Computed Debye temperature, maximum zone-centre phonon frequency without LO shift and elastic constant C44 for crystals of three elements

For 9 crystals of three elements, the Debye temperature, maximum zone-centre phonon frequency without LO shift and elastic constant C44 were calculated with PBEsol using the unnamed code, and the results are collected below. Mean atomic masses follow directly from the formulas and are not calculation results.

| crystal | structure | elastic Debye temperature (K) | max. phonon at Γ, no LO shift (cm⁻¹) | C44 (GPa) | mean atomic mass (u) |
|---|---|---|---|---|---|
| MnGaCo2 | Heusler | 485.02 | 269.54 | 161.2 | 61 |
| Al2CuRu3 | P4/mmm | 488.91 | 332.40 | 154.8 | 70 |
| HfWC | P3m1 | 383.06 | 654.33 | 103.4 | 125 |
| Y3CdN | Pm-3m | 381.33 | 372.27 | 61.1 | 79 |
| Zn2AsH | P4/mmm | 290.87 | 619.57 | 29.9 | 52 |
| Ti6AlNi | Pm-3 | 370.74 | 323.44 | 27.4 | 47 |
| In7Sb3As4 | R3m | 210.18 | 208.41 | 20.3 | 105 |
| ZnAu2O4 | I4_1/amd | 239.73 | 699.65 | 14.5 | 75 |
| Cs2WI6 | Fm-3m | 105.19 | 163.57 | 8.8 | 135 |

The elastic constant C44 is usually higher where the Debye temperature is higher. Exceptions exist. One is Al2CuRu3, whose Debye temperature of 488.91 K is higher than the 485.02 K of MnGaCo2, while its elastic constant C44 of 154.8 GPa is lower than the 161.2 GPa of MnGaCo2. Of all entries, Al2CuRu3 has the highest Debye temperature, at 488.91 K, and Cs2WI6 the lowest Debye temperature, at 105.19 K.